We consider 14 films with (10-11) faces. Their ionisation energy and electron affinity, given in the table, are results of PBE calculations carried out in VASP 6.6.1.

| crystal | crystal structure | film | ionisation energy (eV) | electron affinity (eV) |
|---|---|---|---|---|
| Rb2O(10-11) | R-3m | 10.9 Å | 1.8 | 1.464 |
| K3P(10-11) | P6_3/mmc | 8.9 Å | 2.2 | 2.131 |
| MgAl2C2(10-11) | P-3m1 | 5.2 Å | 3.6 | 2.358 |
| Ca2MgZn3Sb4(10-11) | – | 14 Å, Mg at the surface | 3.5 | 3.030 |
| BaCd2Sb2(10-11) | P-3m1 | 7.5 Å | 3.8 | 3.118 |
| Ca2Zn3SnSb4(10-11) | – | 14 Å, Sn at the surface | 3.7 | 3.316 |
| CaZn2Sb2(10-11) | – | 14 Å, Zn at the surface | 3.9 | 3.620 |
| Ge(10-11) | P6_3/mmc | 17.1 Å, H-capped | 4.3 | 3.968 |
| SrAl2Si2(10-11) | P-3m1 | 6.5 Å | 4.1 | 4.025 |
| Si(10-11) | R-3 | 19.8 Å, H-capped | 4.1 | 4.061 |
| Al2S3(10-11) | R-3c | 5.0 Å | 6.2 | 4.247 |
| Te(10-11) | P3_121 | 9.5 Å | 4.5 | 4.387 |
| Li2Nb2SO5(10-11) | – | 9 Å, S at the surface | 7.0 | 4.504 |
| NaSbO3(10-11) | R-3 | 18.0 Å | 6.3 | 4.546 |

On the whole, crystals with a larger electron affinity also have a higher ionisation energy. Consider, as a counterexample, Si(10-11) and Ge(10-11). The electron affinity is 4.061 eV for Si(10-11) and 3.968 eV for Ge(10-11), whereas the ionisation energy is 4.1 eV and 4.3 eV, so the ionisation energy of Si(10-11) is lower despite its larger electron affinity. The electron affinity ranges from 1.464 eV for Rb2O(10-11) to 4.546 eV for NaSbO3(10-11).